Listed here are 7 crystals that contain silicon together with their minimum optical phonon frequency and mean nearest-neighbour distance, as calculated in VASP at the PW91 level.

| crystal | min. optical phonon at Γ (cm⁻¹) | mean nearest-neighbour distance (Å) |
|---|---|---|
| SiGe3 (R3m) | 67.6 | 2.448 |
| HfSiC2 (P-4m2) | 216.2 | 2.006 |
| SiGe (wurtzite) | 70.2 | 2.426 |
| SnSiO4 (Cmmm) | 143.2 | 1.853 |
| SiGe (Pmna) | 72.1 | 2.403 |
| Si6SnPb (R3m) | 43.7 | 2.472 |
| SiGe (Pmma) | 99.2 | 2.409 |

In terms of mean nearest-neighbour distance, Si6SnPb comes top with 2.472 Å and SnSiO4 bottom with 1.853 Å. The mean nearest-neighbour distance and the minimum optical phonon frequency tend to move in opposite directions across the table. The tendency does not hold for HfSiC2 and SnSiO4. Although HfSiC2 has a higher minimum optical phonon frequency (216.2 cm⁻¹, against 143.2 cm⁻¹ for SnSiO4), its mean nearest-neighbour distance of 2.006 Å is larger than the 1.853 Å of SnSiO4.